Electron affinity and minimum direct gap, calculated with PBE+D4 in VASP, for 16 films with (110) faces. Values are below. Geometry came from an earlier relaxation with PBEsol, not with the method used here.

| crystal | crystal structure | film | electron affinity (eV) | minimum direct gap (eV) |
|---|---|---|---|---|
| GaN(110) | – | 11 Å, Ga at the surface | 4.176 | 1.61 |
| CaSO4(110) | F-43m | 9.0 Å | 2.615 | 4.04 |
| CdSe(110) | zinc blende | 12.9 Å | 4.452 | 1.20 |
| Al2Ga5N7(110) | – | 11 Å, Al at the surface | 3.762 | 1.88 |
| RbI(110) | CsCl type | 9.2 Å | 1.738 | 3.15 |
| Rb2IBr(110) | P4/mmm | 17.7 Å | 1.630 | 4.07 |
| Ga5In2N7(110) | – | 11 Å, In at the surface | 4.420 | 0.23 |
| MgZnO2(110) | P4/mmm | 8.5 Å | 3.189 | 2.69 |
| ZnSe(110) | zinc blende | 10.0 Å | 3.769 | 1.86 |
| In2AsN(110) | – | 9 Å, N at the surface | 4.617 | 0.16 |
| In2PN(110) | – | 8 Å, N at the surface | 4.575 | 0.36 |
| In2SbAs(110) | – | 9 Å, Sb at the surface | 3.782 | 0.64 |
| Ga5B2N7(110) | – | 11 Å, B at the surface | 4.882 | 1.59 |
| In2AsP(110) | – | 9 Å, P at the surface | 4.173 | 0.92 |
| AlN(110) | rock salt | 22.9 Å | 3.263 | 1.27 |
| RbBr(110) | CsCl type | 17.3 Å | 1.413 | 3.60 |

Crystals with a larger electron affinity mostly have a smaller minimum direct gap. Not without exceptions. Ga5B2N7(110) is an exception with respect to Ga5In2N7(110). Its electron affinity is larger (4.882 eV against 4.420 eV), but its minimum direct gap is larger (1.59 eV against 0.23 eV). Same for GaN(110) and In2SbAs(110). GaN(110) has the larger electron affinity, 4.176 eV against 3.782 eV. Its minimum direct gap of 1.61 eV is still larger than the 0.64 eV of In2SbAs(110). Largest value of minimum direct gap is for Rb2IBr(110) (4.07 eV). Smallest is for In2AsN(110) (0.16 eV).